What follows are calculated transverse speed of sound, bulk modulus and minimum direct gap for 7 crystals that contain caesium. I did the calculations in SIESTA at the LDA level.

```
crystal    structure  transverse speed of sound (km/s)  bulk modulus (GPa)  minimum direct gap (eV)
CsNa2Bi      Heusler                             1.484               20.03                      0.2
CsNa2Sb      Heusler                             1.641               22.07                      0.9
CsLiSe        P4/nmm                             1.800               25.07                      2.4
Cs2CdPbI6      Fm-3m                             1.346               25.30                      1.5
CsZn4AsP2     P4/mmm                             2.438               50.19                      0.3
Cs2CdPbF6      Fm-3m                             1.927               67.52                      4.5
CsAlO2         Fd-3m                             3.132              105.73                      4.6
```

The spread in minimum direct gap is set by CsAlO2, at 4.6 eV, and CsNa2Bi, at 0.2 eV. There is a loose tendency for crystals with a larger minimum direct gap to have a higher bulk modulus too. CsLiSe and CsZn4AsP2 don't fit the trend. Although CsLiSe has the larger minimum direct gap (2.4 eV versus 0.3 eV), its bulk modulus is lower: 25.07 GPa against 50.19 GPa.